**The density, bulk modulus and Young's modulus of crystals of space group Cmm2**

The table lists the density, bulk modulus and Young's modulus of 8 crystals of space group Cmm2, all calculated with PET-OMat-S in UPET.

```
crystal        density (g/cm³)  bulk modulus (GPa)  Young's modulus (GPa)
Nb2IrWO8                   7.9                 218                    219
Ni5Ir3                    14.6                 243                    283
Nb5W3                     12.1                 207                    136
NaSc3HgSb2As2              4.5                  40                     29
Mg3CdSe2S2                 3.3                  49                     45
SiGe2Sn3C2                 5.6                  71                     46
TaNbAgMo3                 11.0                 188                    104
TaNbAlMo3                  9.9                 196                    163
```

The density ranges from 3.3 g/cm³ for Mg3CdSe2S2 to 14.6 g/cm³ for Ni5Ir3. As a rule, though not without exceptions, a higher bulk modulus goes with a higher density in this table. Compare Nb2IrWO8 with TaNbAgMo3: a higher bulk modulus for Nb2IrWO8 (218 GPa against 188 GPa) comes with a lower density (7.9 g/cm³ against 11.0 g/cm³).